**Crystals that contain selenium: volume per atom, minimum direct gap and density**

We start from a table of 9 crystals that contain selenium. For each one it gives the volume per atom, minimum direct gap and density, as calculated with r2SCAN in GPAW 26.7.0.

```
crystal        structure  volume per atom (Å³)  minimum direct gap (eV)  density (g/cm³)
Sr2SeS            P4/mmm                 29.26                    2.802             4.06
ZnBeSe2             P3m1                 19.90                    2.893             4.85
Sc2BeP2Se          P-6m2                 22.34                    1.684             2.97
BeSe         zinc blende                 17.25                    5.003             4.23
Cd4Se3S            P-43m                 27.84                    1.115             5.36
MgPbTeSe             R3m                 27.69                    1.412             6.57
Mg2Zn2Te3Se         Fmm2                 29.24                    2.054             4.55
RbSe3Cl              R3m                 33.95                    1.278             3.50
Be4Se3S            P-43m                 16.56                    3.065             3.82
```

Looking down the minimum direct gap column, the largest value belongs to BeSe (5.003 eV) and the smallest to Cd4Se3S (1.115 eV). If we order the crystals by volume per atom, the minimum direct gap mostly falls along the list. A case that runs against it is Sr2SeS, whose volume per atom of 29.26 Å³ exceeds the 27.69 Å³ of MgPbTeSe, while its minimum direct gap of 2.802 eV is larger than the value for MgPbTeSe, 1.412 eV. Of the crystals in the table, 4 contain beryllium. Their mean minimum direct gap is 3.161 eV, compared with 1.732 eV for all the others. It is worth remembering that calculations like these do not show which of the crystals can be made. Some exist only on paper.